Calculated band gap and ionisation energy for films with (11-20) faces

Using GPAW 26.7.0 with r2SCAN, the band gap and ionisation energy of 8 films with (11-20) faces were calculated, and they are listed in the following table. All structures used here had first been relaxed with PBEsol.

| crystal | crystal structure | film | band gap (eV) | ionisation energy (eV) |
|---|---|---|---|---|
| CdHgTeSe(11-20) | P3m1 | 4.5 Å | 2.1 | 5.70 |
| Ga2InAs2P(11-20) | P3m1 | 4.0 Å | 2.0 | 5.58 |
| Al3As2P(11-20) | P3m1 | 7.9 Å | 1.5 | 5.78 |
| In2SbAs(11-20) | P3m1 | 8.9 Å | 1.3 | 5.13 |
| GaInAsP(11-20) | P3m1 | 6.1 Å | 1.0 | 5.51 |
| GaInP2(11-20) | R3m | 6.0 Å | 0.7 | 5.51 |
| AlGaSbP(11-20) | P3m1 | 6.1 Å | 0.6 | 5.25 |
| Si2GeC(11-20) | P3m1 | 6.8 Å | 0.2 | 4.62 |

Al3As2P(11-20) has the highest ionisation energy in the table, 5.78 eV, and Si2GeC(11-20) has the lowest, 4.62 eV. As a tendency, the band gap increases with the ionisation energy, so crystals with a higher ionisation energy mostly show a larger band gap. GaInP2(11-20) goes against this tendency: its ionisation energy is higher than that of In2SbAs(11-20) (5.51 eV against 5.13 eV), yet its band gap is smaller (0.7 eV against 1.3 eV).